For 8 crystals that contain oxygen, the minimum direct gaps were calculated with PBE0 using VASP and are given below. The crystal structures were relaxed beforehand with PBE. Mean atomic masses follow from the composition and are not outputs of the calculations.

| crystal | minimum direct gap (eV) | mean atomic mass (u) |
|---|---|---|
| Ba2HfTiO6 (P4/mmm) | 4.0 | 60 |
| ZrHfTiO6 (P3m1) | 4.2 | 46 |
| YbNbO4 (Cmmm) | 4.6 | 55 |
| Sr2TiSnO6 (I4/m) | 5.2 | 44 |
| KScTi2O6 (Amm2) | 5.4 | 28 |
| ScTaO4 (P2_1) | 5.4 | 48 |
| Sc3GaO6 (R3) | 6.9 | 30 |
| BeO (P4_2/mnm) | 9.7 | 13 |

At the extremes of minimum direct gap lie BeO, with 9.7 eV, and Ba2HfTiO6, with 4.0 eV. A higher mean atomic mass mostly goes with a smaller minimum direct gap. The trend does not hold for ScTaO4 and Sr2TiSnO6. Although the mean atomic mass of ScTaO4 is higher (48 u versus 44 u), its minimum direct gap, 5.4 eV, is larger than that of Sr2TiSnO6, 5.2 eV.